Phonon-limited resistivity at 300 K and elastic constant C12 of crystals that contain tantalum

The table below covers 10 crystals that contain tantalum. The phonon-limited resistivity at 300 K and elastic constant C12 in it were calculated with PBEsol, using the unnamed plane-wave code.

| crystal | structure | resistivity from phonons at 300 K (μΩ cm) | C12 (GPa) |
|---|---|---|---|
| Ti2Ta2VN5 | P-6m2 | 49.0 | 190.0 |
| Ta3MoN2 | P3m1 | 35.8 | 145.1 |
| Zr2TaC2N | P3m1 | 30.2 | 142.1 |
| HfTa3C4 | P4/mmm | 19.5 | 230.7 |
| Ta2Nb2CN | P3m1 | 19.1 | 152.6 |
| TaW2CN2 | P-6m2 | 15.3 | 211.0 |
| Ta2Re3 | R-3m | 13.6 | 232.5 |
| TiTaW2 | Heusler | 10.8 | 189.5 |
| MgTaPt2 | P4/mmm | 8.9 | 79.5 |
| TaW2Mo | P4mm | 4.0 | 184.2 |

For elastic constant C12, the two ends are Ta2Re3 at 232.5 GPa and MgTaPt2 at 79.5 GPa. For elastic constant C12 and phonon-limited resistivity at 300 K, there's no clear pattern across the table. Compare Ti2Ta2VN5 and TiTaW2. Their elastic constant C12 is nearly the same, 190.0 GPa and 189.5 GPa, but their phonon-limited resistivity at 300 K differs clearly, 49.0 μΩ cm against 10.8 μΩ cm.